# Survey of crystals of space group P4/mmm: elastic constant C44 and shear modulus

The table lists the elastic constant C44 and shear modulus of 19 crystals of space group P4/mmm, all calculated with PBEsol in the unnamed code.

| crystal | C44 (GPa) | shear modulus (GPa) |
|---|---|---|
| Zr2TiNbN4 | 133 | 167.12 |
| Sc2GaN3 | 158 | 148.73 |
| Sc2InN3 | 139 | 132.68 |
| Al5Co4Ru | 144 | 124.85 |
| V2AlFe3 | 112 | 113.21 |
| SrTi2PbO6 | 107 | 107.94 |
| Al4CuRh5 | 121 | 107.60 |
| Al2RhMo | 118 | 99.11 |
| Mn4Co3Pd | 122 | 98.33 |
| NiAgIr2 | 121 | 95.72 |
| TiTa2Ru3 | 90 | 90.45 |
| Ba2ZrPbO6 | 71 | 81.90 |
| TiTaVAl5 | 104 | 81.50 |
| HfZn2Al | 86 | 76.15 |
| Nb3AlRu2 | 81 | 74.20 |
| Ti2Pb2O5 | 42 | 56.58 |
| Sr6SiGeO2 | 39 | 40.67 |
| Ti2CuRh | 60 | 40.36 |
| BaSrAsCl | 13 | 21.67 |

There is a tendency for the shear modulus to be higher in crystals whose elastic constant C44 is higher. The tendency does not hold for Mn4Co3Pd and V2AlFe3. The elastic constant C44 of Mn4Co3Pd is higher (122 GPa against 112 GPa), but its shear modulus is lower (98.33 GPa against 113.21 GPa). A calculated result does not mean that the crystal can be made. Some of these crystals are so far only on paper.